Crystals with the zinc-blende structure: lattice parameter a and Young's modulus

The table lists the lattice parameter a and Young's modulus of 12 crystals with the zinc-blende structure, calculated with vdW-DF-cx in SIESTA.

```
crystal   a (Å)  Young's modulus (GPa)
SiC      4.3899                  435.1
SiGe     5.5994                  132.0
ZnO      4.5874                  118.3
GaAs     5.7379                   99.6
InP      5.9335                   78.3
GeSn     6.1876                   75.9
InAs     6.1510                   65.5
ZnSe     5.6487                   53.8
GePb     6.4003                   43.7
MgSe     6.0057                   41.4
CdSe     6.0875                   38.8
HgSe     6.1161                   18.8
```

Crystals with a higher Young's modulus mostly have a smaller lattice parameter a. GeSn and MgSe go against it. Although the Young's modulus of GeSn (75.9 GPa) is higher than that of MgSe (41.4 GPa), its lattice parameter a (6.1876 Å) is larger than the 6.0057 Å of MgSe. Compare GePb with HgSe as well. The Young's modulus of GePb is higher (43.7 GPa versus 18.8 GPa), while its lattice parameter a is larger (6.4003 Å versus 6.1161 Å), which is another exception.